Below you'll find surface energy, band gap and ionisation energy of 21 films that contain indium, as calculated with PBE in Quantum ESPRESSO 7.5.

```json
[
  {"crystal": "Y2ScInN4(11-20)", "crystal structure": "R-3m", "film": "8.5 Å", "surface energy (J/m²)": 2.0, "band gap (eV)": 0.54, "ionisation energy (eV)": 3.400},
  {"crystal": "AlGa2In3As3P3(10-10)", "crystal structure": "P31m", "film": "18.5 Å", "surface energy (J/m²)": 0.3, "band gap (eV)": 0.68, "ionisation energy (eV)": 4.753},
  {"crystal": "In2CS(11-20)", "crystal structure": "R3m", "film": "5.8 Å", "surface energy (J/m²)": 0.8, "band gap (eV)": 0.40, "ionisation energy (eV)": 4.754},
  {"crystal": "AlIn2N3(100)", "crystal structure": "Cmc2_1", "film": "5.1 Å", "surface energy (J/m²)": 1.5, "band gap (eV)": 0.31, "ionisation energy (eV)": 4.781},
  {"crystal": "Al2InSb3(11-20)", "crystal structure": "P3m1", "film": "9.0 Å", "surface energy (J/m²)": 0.4, "band gap (eV)": 0.84, "ionisation energy (eV)": 4.783},
  {"crystal": "AlInSbAs(110)", "crystal structure": "P222_1", "film": "13.1 Å", "surface energy (J/m²)": 0.4, "band gap (eV)": 0.83, "ionisation energy (eV)": 4.860},
  {"crystal": "AlInSbP(11-20)", "crystal structure": "P3m1", "film": "8.5 Å", "surface energy (J/m²)": 0.2, "band gap (eV)": 0.92, "ionisation energy (eV)": 4.862},
  {"crystal": "InTe(100)", "crystal structure": "I4/mcm", "film": "4.3 Å", "surface energy (J/m²)": 0.1, "band gap (eV)": 0.61, "ionisation energy (eV)": 4.955},
  {"crystal": "AlGa2InAs4(11-20)", "crystal structure": "R3m", "film": "10.3 Å", "surface energy (J/m²)": 0.5, "band gap (eV)": 0.86, "ionisation energy (eV)": 4.983},
  {"crystal": "In2AsP(110)", "crystal structure": "I-42d", "film": "6.4 Å", "surface energy (J/m²)": 0.5, "band gap (eV)": 0.63, "ionisation energy (eV)": 5.054},
  {"crystal": "GaInAsP(11-20)", "crystal structure": "R3m", "film": "12.4 Å", "surface energy (J/m²)": 0.6, "band gap (eV)": 0.94, "ionisation energy (eV)": 5.062},
  {"crystal": "InN(10-10)", "crystal structure": "wurtzite", "film": "6.2 Å", "surface energy (J/m²)": 1.1, "band gap (eV)": 0.62, "ionisation energy (eV)": 5.194},
  {"crystal": "Ga4InAs5(11-20)", "crystal structure": "R3m", "film": "4.1 Å", "surface energy (J/m²)": 0.4, "band gap (eV)": 1.51, "ionisation energy (eV)": 5.207},
  {"crystal": "InP(110)", "crystal structure": "zinc blende", "film": "8.4 Å", "surface energy (J/m²)": 0.6, "band gap (eV)": 1.20, "ionisation energy (eV)": 5.236},
  {"crystal": "Al3In2As3P2(11-20)", "crystal structure": "R3m", "film": "8.2 Å", "surface energy (J/m²)": 0.6, "band gap (eV)": 1.29, "ionisation energy (eV)": 5.304},
  {"crystal": "InCuSeS(010)", "crystal structure": "Cc", "film": "4.0 Å", "surface energy (J/m²)": 0.3, "band gap (eV)": 1.35, "ionisation energy (eV)": 5.386},
  {"crystal": "AlGaInN3(11-20)", "crystal structure": "P3m1", "film": "6.6 Å", "surface energy (J/m²)": 1.4, "band gap (eV)": 1.09, "ionisation energy (eV)": 5.409},
  {"crystal": "Al2InP3(11-20)", "crystal structure": "P3m1", "film": "8.0 Å", "surface energy (J/m²)": 0.7, "band gap (eV)": 1.46, "ionisation energy (eV)": 5.594},
  {"crystal": "LiInTe2(110)", "crystal structure": "I-42d", "film": "9.2 Å", "surface energy (J/m²)": 0.3, "band gap (eV)": 1.67, "ionisation energy (eV)": 5.607},
  {"crystal": "Ga2InN3(010)", "crystal structure": "Imm2", "film": "5.0 Å", "surface energy (J/m²)": 1.6, "band gap (eV)": 1.02, "ionisation energy (eV)": 5.811},
  {"crystal": "In2Ge2O7(110)", "crystal structure": "C2/m", "film": "5.3 Å", "surface energy (J/m²)": 0.8, "band gap (eV)": 1.56, "ionisation energy (eV)": 7.414}
]
```

In2Ge2O7(110) has the highest ionisation energy here (7.414 eV), and Y2ScInN4(11-20) the lowest (3.400 eV). In general, a larger band gap comes with a higher ionisation energy in this table. An exception shows up with Ga4InAs5(11-20), whose band gap of 1.51 eV is larger than that of Ga2InN3(010) (1.02 eV). Its ionisation energy, 5.207 eV, is nonetheless lower than the 5.811 eV of Ga2InN3(010).